### Calculated density of states near the Fermi level, elastic constant C44 and Young's modulus of crystals that contain lithium

The table below gives density of states near the Fermi level, elastic constant C44 and Young's modulus for 9 crystals that contain lithium. All values were obtained from AM05 calculations carried out in SIESTA 5.4.2.

```
crystal  structure  DOS within 0.2 eV of the Fermi level (states/eV per atom)  C44 (GPa)  Young's modulus (GPa)
LiGa         Fd-3m                                                       0.18       53.6                   82.1
LiAl         Fd-3m                                                       0.20       61.3                   94.4
LiGa2Pt    Heusler                                                       0.22       71.8                   97.2
LiGa2Pd    Heusler                                                       0.23       70.8                   85.2
LiAu     CsCl type                                                       0.25       51.7                   59.2
LiAg7        Fm-3m                                                       0.29       62.0                   99.8
LiAg     CsCl type                                                       0.29       39.8                   53.8
LiCd         Fd-3m                                                       0.33       39.4                   47.5
LiInSe      P4/mmm                                                       0.35        4.5                   35.0
```

In general, the elastic constant C44 is lower where the density of states near the Fermi level is higher, with some exceptions. An example that departs from the trend is LiGa2Pd. Its density of states near the Fermi level of 0.23 states/eV per atom lies above the 0.18 states/eV per atom of LiGa, yet its elastic constant C44 is higher: 70.8 GPa against 53.6 GPa. The highest density of states near the Fermi level in the table belongs to LiInSe (0.35 states/eV per atom), and the lowest to LiGa (0.18 states/eV per atom). The 3 crystals that contain gallium have a mean density of states near the Fermi level of 0.21 states/eV per atom, the others one of 0.28 states/eV per atom.